Calculated density of states near the Fermi level and Fermi velocity of 9 crystals of two elements (HSE06, VASP 6.6.1). The crystal structures had been relaxed with PBEsol before these calculations.

```
crystal  structure  DOS within 0.2 eV of the Fermi level (states/eV per atom)  mean Fermi velocity (×10⁵ m/s)
Mn3N         P-6m2                                                       0.37                            5.08
AlMo3        Fm-3m                                                       0.60                            5.91
ThBi          R-3m                                                       0.77                            7.02
CrMo          Cmmm                                                       0.45                            8.33
Al2Ni         Immm                                                       0.21                            9.72
AuPt          R-3m                                                       0.33                           10.76
GaAs     NiAs type                                                       0.32                           10.79
GaTe     rock salt                                                       0.34                           13.04
Au2Sn       I4/mmm                                                       0.24                           13.17
```

Au2Sn has the highest Fermi velocity (13.17 ×10⁵ m/s), Mn3N the lowest Fermi velocity (5.08 ×10⁵ m/s). As the Fermi velocity rises, the density of states near the Fermi level mostly falls. GaTe is an exception: its Fermi velocity is higher than that of Al2Ni (13.04 ×10⁵ m/s against 9.72 ×10⁵ m/s), yet its density of states near the Fermi level is higher (0.34 states/eV per atom against 0.21 states/eV per atom). ThBi and Mn3N also depart from the tendency: the Fermi velocity of ThBi is higher (7.02 ×10⁵ m/s against 5.08 ×10⁵ m/s), but its density of states near the Fermi level is higher (0.77 states/eV per atom against 0.37 states/eV per atom).